Below are the maximum zone-centre phonon frequency without LO shift and estimated Vickers hardness of 13 crystals of space group Cm. None of these numbers comes from experiment. They were all calculated in UPET 0.3.1 at the PET-MAD-S 1.6 level.

| crystal | max. phonon at Γ, no LO shift (cm⁻¹) | estimated Vickers hardness (GPa) |
|---|---|---|
| In5SbAs3P | 302.9 | 3.75 |
| In5As2P3 | 323.9 | 4.15 |
| Al2Ga3InSb6 | 316.5 | 4.16 |
| Ga2In4As3N3 | 513.8 | 5.86 |
| Al6SbAs3P2 | 396.6 | 5.95 |
| Al2GaIn2P5 | 431.1 | 5.99 |
| Ga7Sb3P4 | 357.9 | 6.11 |
| Ga4SbAsP2 | 346.0 | 6.13 |
| Si7Ge4Sn | 479.9 | 6.81 |
| In6PN5 | 578.6 | 7.04 |
| AlGa2P2N | 648.2 | 9.69 |
| Al2GaIn2N5 | 746.6 | 14.11 |
| B8PN7 | 1184.8 | 48.02 |

In this set, B8PN7 has the highest maximum zone-centre phonon frequency without LO shift: 1184.8 cm⁻¹. In5SbAs3P lies at the other end, with 302.9 cm⁻¹. There is a trend here. As the maximum zone-centre phonon frequency without LO shift goes up, the estimated Vickers hardness tends to go up too. Expect some exceptions. Not every pair follows the trend. For Ga2In4As3N3 the maximum zone-centre phonon frequency without LO shift is 513.8 cm⁻¹ and the estimated Vickers hardness is 5.86 GPa. For Ga4SbAsP2 they are 346.0 cm⁻¹ and 6.13 GPa. So Ga2In4As3N3 has the higher maximum zone-centre phonon frequency without LO shift, but its estimated Vickers hardness is lower. Compare two groups. Group one: the 5 crystals that contain nitrogen, with a mean maximum zone-centre phonon frequency without LO shift of 734.4 cm⁻¹. Group two: the rest, with 369.4 cm⁻¹.

Some of these crystals exist only on paper. Calculations like these do not settle whether they can be made.